Films with (11-20) faces: minimum direct gap and ionisation energy

Calculations with PBE in VASP provided the minimum direct gap and ionisation energy of 14 films with (11-20) faces, which are summarized in the table below.

```
crystal	crystal structure	film	minimum direct gap (eV)	ionisation energy (eV)
Al2InAs3(11-20)	P3m1	4.2 Å	1.91	5.46
Cd2TeS(11-20)	R3m	6.7 Å	1.49	5.54
LiAlO2(11-20)	R-3m	5.7 Å	3.50	5.98
Y2Te2O(11-20)	P-6m2	4.0 Å	0.81	4.22
MgZnSeS(11-20)	P3m1	12.1 Å	2.35	6.04
ZnHgO2(11-20)	P3m1	5.1 Å	1.55	6.07
HgZnTe2(11-20)	P3m1	9.0 Å	1.20	5.25
AlIn4As3P2(11-20)	R3m	8.5 Å	1.12	5.12
Si2GeSnC2(11-20)	P3m1	3.5 Å	0.87	4.64
Na2BrCl(11-20)	R-3m	10.4 Å	3.81	6.03
GaIn4P5(11-20)	R3m	8.3 Å	1.31	5.27
CdHg2Te2S(11-20)	P3m1	9.1 Å	0.90	5.24
Ga4InAs2P3(11-20)	R3m	8.0 Å	1.38	5.16
NaLaSeO(11-20)	R3m	4.0 Å	2.68	4.83
```

Of all entries, Y2Te2O(11-20) shows the smallest minimum direct gap, 0.81 eV, and Na2BrCl(11-20) the largest, 3.81 eV. The ionisation energy and the minimum direct gap tend to rise together: a higher ionisation energy usually comes with a larger minimum direct gap. Not every pair follows the rule. For GaIn4P5(11-20) the ionisation energy is 5.27 eV and for NaLaSeO(11-20) it is 4.83 eV, yet the minimum direct gap of GaIn4P5(11-20) (1.31 eV) is smaller than that of NaLaSeO(11-20) (2.68 eV). The ionisation energy is almost equal for ZnHgO2(11-20) (6.07 eV) and Na2BrCl(11-20) (6.03 eV), whereas the minimum direct gap is 1.55 eV for the former and 3.81 eV for the latter.